## Computed maximum gap near the Fermi level and distance to the site's neighbours of gallium-doped crystals

Below are 14 gallium-doped crystals with their maximum gap near the Fermi level and distance to the site's neighbours. All values are calculated: r2SCAN, run in the unnamed code.

\begin{tabular}{lrrrr}
\hline
crystal & crystal structure & defect & max. gap near the Fermi level (eV) & mean distance to neighbours (Å) \\
\hline
Sr2TaAlO6 & Fm-3m & Ga-doped, cell of 40 atoms & 4.24 & 1.95 \\
CdSiAs2 & I-42d & Ga-doped, cell of 40 atoms & 0.87 & 2.54 \\
Mg2SnSe3 & Immm & Ga-doped, cell of 30 atoms & 0.79 & 2.85 \\
Ag2GeS3 & Cmc2\_1 & Ga-doped, cell of 36 atoms & 0.95 & 2.29 \\
Zn2Si2As3P & C2 & Ga-doped, cell of 48 atoms & 1.42 & 2.41 \\
Cd2AsP3 & C2 & Ga-doped, cell of 24 atoms & 0.61 & 2.58 \\
BeCdSn2P4 & I-4 & Ga-doped, cell of 32 atoms & 1.20 & 2.37 \\
Rb2SnCl6 & Fm-3m & Ga-doped, cell of 36 atoms & 2.96 & 2.36 \\
SiGe & R3m & Ga-doped, +0.5\% biaxial strain in the (0001) plane, cell of 32 atoms & 0.59 & 2.41 \\
Mg2SiO4 & P-3m1 & Ga-doped, cell of 42 atoms & 5.26 & 1.85 \\
ZnInAsSe & R3m & Ga-doped, cell of 28 atoms & 0.34 & 2.62 \\
Al2O3 & R-3c & Ga-doped, cell of 40 atoms & 6.71 & 1.97 \\
BeSiN2 & Pna2\_1 & Ga-doped, cell of 64 atoms & 5.72 & 1.89 \\
Sr2SnO4 & Cmce & Ga-doped, cell of 28 atoms & 3.67 & 1.99 \\
\hline
\end{tabular}

Of all entries, Ga-doped Al2O3 has the largest maximum gap near the Fermi level (6.71 eV) and Ga-doped ZnInAsSe the smallest (0.34 eV). Where the distance to the site's neighbours is larger, the maximum gap near the Fermi level is mostly smaller. Compare Ga-doped Mg2SnSe3 and Ga-doped SiGe. The distance to the site's neighbours of Ga-doped Mg2SnSe3 is larger (2.85 Å against 2.41 Å), but its maximum gap near the Fermi level, 0.79 eV, is larger than that of Ga-doped SiGe, 0.59 eV. Mean maximum gap near the Fermi level: 4.97 eV for the 4 crystals that contain oxygen, 1.54 eV for the rest.